## Gap between filled and empty levels, defect formation energy and outward shift of the neighbours of point defects in crystals that contain tungsten: calculated values

The table lists the gap between filled and empty levels, defect formation energy and outward shift of the neighbours of 18 point defects in crystals that contain tungsten, which I calculated with PBE+D3(BJ) in VASP.

\begin{tabular}{lrrrrr}
\hline
crystal & crystal structure & defect & gap between filled and empty levels (eV) & defect formation energy (eV) & mean outward shift of neighbours (Å) \\
\hline
WMo3Se2S6 & P3m1 & Mo vacancy (site 3 of 3), cell of 35 atoms & 0.000 & 5.7 & -0.03 \\
WSe2 & P6\_3/mmc & Se-on-W antisite, +1\% biaxial strain in the (0001) plane, cell of 24 atoms & 0.000 & 2.9 & 0.08 \\
W4TeSe7 & Cm & Se-on-W antisite (site 4 of 4), cell of 24 atoms & 0.000 & 4.0 & 0.19 \\
WMoO4 & P-6m2 & Mo vacancy, cell of 23 atoms & 0.000 & 6.0 & 0.09 \\
W3MoSe6S2 & P3m1 & S-on-W antisite (site 2 of 3), cell of 36 atoms & 0.000 & 4.8 & 0.06 \\
W2Mo2Se5S3 & P3m1 & S-on-Mo antisite (next to 6 Se), cell of 36 atoms & 0.000 & 4.8 & 0.14 \\
W3MoS8 & Pmm2 & W vacancy (site 2 of 3), cell of 23 atoms & 0.000 & 6.4 & 0.00 \\
W3MoTe4S4 & P3m1 & S-on-W antisite (site 2 of 3), cell of 36 atoms & 0.000 & 3.6 & 0.08 \\
WMoSe2S2 & P-6m2 & S vacancy, cell of 23 atoms & 0.281 & 3.7 & -0.04 \\
WMo2S6 & Cm & S vacancy (site 5 of 6), cell of 26 atoms & 0.304 & 3.2 & -0.01 \\
WMo3Se4S4 & P3m1 & Se vacancy (site 3 of 4), cell of 35 atoms & 0.360 & 2.9 & -0.06 \\
W3MoSe2S6 & Cm & S vacancy (site 5 of 6), cell of 35 atoms & 0.484 & 3.3 & -0.02 \\
W2Mo2Se3S5 & P3m1 & S vacancy (site 5 of 5), cell of 35 atoms & 0.485 & 3.6 & -0.03 \\
WMoSe3S & P3m1 & W-on-Mo antisite, cell of 24 atoms & 0.720 & 0.3 & 0.00 \\
W2Mo2SeS7 & Pm & W-on-Mo antisite (next to 5 S and 1 Se), cell of 24 atoms & 0.793 & 0.2 & 0.00 \\
WMoSe4 & P-6m2 & W-on-Mo antisite, cell of 24 atoms & 0.795 & 0.4 & 0.00 \\
WMoS4 & P-6m2 & W-on-Mo antisite, cell of 24 atoms & 0.813 & 0.2 & 0.00 \\
W4Se3S5 & Cm & S-on-Se antisite (site 3 of 3), cell of 24 atoms & 0.878 & -0.6 & -0.02 \\
\hline
\end{tabular}

The defect formation energy and the gap between filled and empty levels tend to run against each other: a higher defect formation energy mostly comes with a smaller gap between filled and empty levels. Compared with the Se-on-W antisite in WSe2, the S vacancy in WMoSe2S2 has a higher defect formation energy (3.7 eV against 2.9 eV) and still a gap between filled and empty levels that is larger (0.281 eV against 0.000 eV). Of all entries, the W vacancy in W3MoS8 shows the highest defect formation energy, at 6.4 eV, while the lowest defect formation energy belongs to the S-on-Se antisite in W4Se3S5, at -0.6 eV.

The pure elements serve as the reference for exchanged atoms, and all defects are neutral.